Here I collect 9 crystals that contain osmium and give their minimum optical phonon frequency, bulk modulus and Young's modulus, each calculated with MACE-MPA-0 using MACE 0.3.16.

```
crystal    structure  min. optical phonon at Γ (cm⁻¹)  bulk modulus (GPa)  Young's modulus (GPa)
CaOsS3          Pnma                           -48.09                  74                   83.5
Ca2LiOsO6      Fm-3m                          -199.50                  97                  100.2
Ca2OsH6        Fm-3m                           141.01                  61                  100.7
HoOs2Ge2      I4/mmm                            65.53                 151                  152.6
GaOs2P          P2_1                            83.58                 184                  180.2
OsTeSe        Pmn2_1                            87.24                 150                  194.6
OsSi           P2_13                            85.83                 119                  215.2
MnCoNi5Os       Pmm2                           122.26                 206                  265.6
FeNi6Os         C2/m                           117.07                 238                  289.0
```

Of all the crystals here, FeNi6Os has the highest Young's modulus (289.0 GPa), while CaOsS3 has the lowest (83.5 GPa). As a tendency, the bulk modulus and the Young's modulus rise together in this table. HoOs2Ge2 and OsSi go against this: with 151 GPa against 119 GPa, HoOs2Ge2 has the higher bulk modulus, while its Young's modulus (152.6 GPa) is lower than that of OsSi (215.2 GPa). Averaged over the 3 crystals that contain calcium, the Young's modulus is 94.8 GPa, compared with 216.2 GPa for the remaining crystals.

I follow the usual convention here and write imaginary phonon frequencies as negative numbers. Any negative value in the table therefore marks a structure that is not stable in this form.